### Volume per atom, density, Poisson's ratio and elastic constant C11 of crystals that contain silicon: calculated values

This table contains 11 crystals that contain silicon. For each, the volume per atom, density, Poisson's ratio and elastic constant C11 were calculated with MACE-MPA-0+D3(BJ) in MACE.

```
crystal       structure  volume per atom (Å³)  density (g/cm³)  Poisson's ratio  C11 (GPa)
TiSiO4           I4_1md                  9.15              4.2            0.266        493
NbAlSi2O8         I-4m2                  9.92              4.2            0.435        308
Mg4TiSiO8         F-43m                 10.08              3.5            0.264        282
SiC         zinc blende                 10.33              3.2            0.209        349
Hf3SiO8           P-43m                 10.43              9.2            0.330        411
Zn4SiSnO8         F-43m                 10.92              5.8            0.373        206
Cd2SiSnO6            R3                 11.85              6.6            0.353        286
Sr2SiO4          I4/mmm                 12.07              5.3            0.242        227
Ca2SiGeN4           I-4                 12.48              3.9            0.296        318
SiO2             P3_121                 12.65              2.6            0.091         82
Cr2SiGeTe6           R3                 26.81              6.0            0.245         93
```

The volume per atom and the elastic constant C11 tend to move in opposite directions: where the volume per atom is larger, the elastic constant C11 is mostly lower. The tendency does not hold for Hf3SiO8 compared with NbAlSi2O8. Although the volume per atom of Hf3SiO8 is larger, at 10.43 Å³ against 9.92 Å³, its elastic constant C11 of 411 GPa is higher than the 308 GPa of NbAlSi2O8. A similar volume per atom does not imply a similar elastic constant C11: Ca2SiGeN4 has 12.48 Å³ and 318 GPa, SiO2 has 12.65 Å³ and 82 GPa.